## Computed values of transverse speed of sound, longitudinal speed of sound and shear modulus for crystals of two elements

Calculations with PBEsol, run in the unnamed code, provide the transverse speed of sound, longitudinal speed of sound and shear modulus of the 13 crystals of two elements listed below.

```
crystal,structure,transverse speed of sound (km/s),longitudinal speed of sound (km/s),shear modulus (GPa)
HgTe,zinc blende,1.334,2.776,14
Ag5Sn,C2,1.640,3.743,28
LiLu,CsCl type,1.859,3.151,23
Nb2S5,C2/m,2.131,4.139,13
Cu2Si,P-62m,2.224,5.302,36
Ta2Pt,I4/mcm,2.486,4.738,110
NiCu3,Cu3Au type,2.549,5.314,61
ZrSn2,Cmcm,2.557,4.499,53
ScCu,CsCl type,2.828,5.364,44
PtIr3,Cu3Au type,2.924,5.244,192
TiMo8,I4/mmm,3.418,6.473,115
AlP,wurtzite,4.324,7.867,44
Al2O3,R-3,5.898,9.941,131
```

At the upper end of the range of transverse speeds of sound stands Al2O3 with 5.898 km/s, and at the lower end HgTe with 1.334 km/s. As a rule, those crystals whose longitudinal speed of sound is higher also have a transverse speed of sound that is higher. Not every pair follows the trend. Cu2Si, whose longitudinal speed of sound is higher than that of ZrSn2 (5.302 km/s versus 4.499 km/s), has a transverse speed of sound of 2.224 km/s, which is lower than the 2.557 km/s found for ZrSn2. A further counterexample is provided by NiCu3 and PtIr3. Although the longitudinal speed of sound of NiCu3 is higher (5.314 km/s against 5.244 km/s), its transverse speed of sound is lower, at 2.549 km/s as opposed to 2.924 km/s for PtIr3.